**Vanadium-doped crystals: change in volume per atom, substitution energy and distance to the site's neighbours**

The 13 vanadium-doped crystals in the following table were each treated with PBEsol in the unnamed plane-wave code, and the table shows the calculated change in volume per atom, substitution energy and distance to the site's neighbours.

```
crystal,crystal structure,defect,change in volume (%),substitution energy (eV),mean distance to neighbours (Å)
HfTi3O8,C222,"V-doped, cell of 36 atoms",-0.3,2.649,1.94
SiC,zinc blende,"V-doped, cell of 54 atoms",0.5,2.420,1.94
PbTe,rock salt,"V-doped, cell of 32 atoms",-1.9,1.504,2.89
Hf2TiC3,Cmmm,"V-doped, cell of 24 atoms",-0.8,1.242,2.21
TiS,NiAs type,"V-doped, cell of 36 atoms",-0.6,1.144,2.42
PbSe,rock salt,"V-doped, cell of 32 atoms",-2.2,1.077,2.69
Zr3Hf2NbN6,P3m1,"V-doped, cell of 48 atoms",-0.6,1.019,2.18
TiAl,C2/m,"V-doped, cell of 36 atoms",-0.7,0.612,2.80
NbB2,P6/mmm,"V-doped, cell of 54 atoms",-0.7,0.259,2.39
W2MoSi6,C222,"V-doped, cell of 36 atoms",-0.5,-0.275,2.57
W3Si5Ge,Fmm2,"V-doped, cell of 27 atoms",-0.6,-0.376,2.59
ZrCr3Al2C2,P3m1,"V-doped, cell of 32 atoms",0.7,-0.685,1.98
GaMo2C,P6_3/mmc,"V-doped, cell of 32 atoms",-0.7,-0.845,2.02
```

The distance to the site's neighbours and the substitution energy do not appear to be related in any clear way for these crystals. The defect energies are for neutral defects, with atoms exchanged with the pure elements.